Crystals of space group P4mm, with calculated mean nearest-neighbour distance and minimum optical phonon frequency

The following 11 crystals of space group P4mm were calculated with SevenNet-0 in SevenNet 0.13.0, and the table reports their mean nearest-neighbour distance and minimum optical phonon frequency. Of the quantities listed, the mean atomic mass is the one determined by the formula and not by the calculations.

| crystal | mean nearest-neighbour distance (Å) | mean atomic mass (u) | min. optical phonon at Γ (cm⁻¹) |
|---|---|---|---|
| SrZrIn3Sn3 | 3.1653 | 110 | -35.5 |
| Mn2Fe2Co3Pt7 | 2.6428 | 126 | 26.9 |
| Al4NiRhIr2 | 2.5758 | 82 | 55.3 |
| TiTaCo9W | 2.5263 | 79 | 75.7 |
| MnFeNi9Pt | 2.4849 | 70 | 80.0 |
| Co2Ni3Cu3 | 2.4780 | 61 | 62.0 |
| NiIrSiGe | 2.4572 | 88 | 57.5 |
| Sr2HfTiO6 | 2.1468 | 50 | -199.8 |
| BaZrTiSnO6 | 2.0928 | 49 | -129.6 |
| NbWMoO9 | 1.8787 | 43 | -225.4 |
| SmB5P | 1.8524 | 34 | 79.0 |

Taken as a whole, the entries with a larger mean nearest-neighbour distance also show a higher mean atomic mass in most cases. The trend does not hold for TiTaCo9W and NiIrSiGe. Although the mean nearest-neighbour distance of TiTaCo9W is larger (2.5263 Å compared with 2.4572 Å), its mean atomic mass of 79 u is lower than the 88 u of NiIrSiGe. The largest mean nearest-neighbour distance in the table belongs to SrZrIn3Sn3 (3.1653 Å), and the smallest to SmB5P (1.8524 Å). Where the table shows a negative phonon frequency, the frequency is in fact imaginary, which signals that the structure is not stable in this form.